A comparison of densities of states near the Fermi level among crystals of space group Pmmn

This screening covered 14 crystals of space group Pmmn. Their densities of states near the Fermi level were computed with LDA in SIESTA 5.4.2 and are collected in the table. The mean atomic mass depends only on the formula, so it is not a result of the calculations.

\begin{tabular}{lrr}
\hline
crystal & mean atomic mass (u) & DOS within 0.2 eV of the Fermi level (states/eV per atom) \\
\hline
NbNi3 & 67.2 & 0.628 \\
ZrHfN2 & 74.4 & 0.293 \\
ZrTiN2 & 41.8 & 0.363 \\
InAu3 & 176.4 & 0.298 \\
ZrSiN2 & 36.8 & 0.208 \\
ZrVN2 & 42.5 & 0.615 \\
AgPd & 107.1 & 0.545 \\
Ag3Sn & 110.6 & 0.268 \\
Cu3Sn & 77.3 & 0.252 \\
AlAg3 & 87.6 & 0.304 \\
Ni3Ru & 69.3 & 1.749 \\
CuAg & 85.7 & 0.283 \\
AlNi3 & 50.8 & 1.159 \\
TiBrO & 47.9 & 0.475 \\
\hline
\end{tabular}

ZrSiN2 and Ni3Ru mark the lower and upper limits of the density of states near the Fermi level, with 0.208 states/eV per atom and 1.749 states/eV per atom respectively. We see no consistent pattern linking mean atomic mass to density of states near the Fermi level among these crystals. If we split the table into crystals that contain nickel and those that do not, the 3 in the first group have a mean density of states near the Fermi level of 1.179 states/eV per atom and the rest a mean of 0.355 states/eV per atom.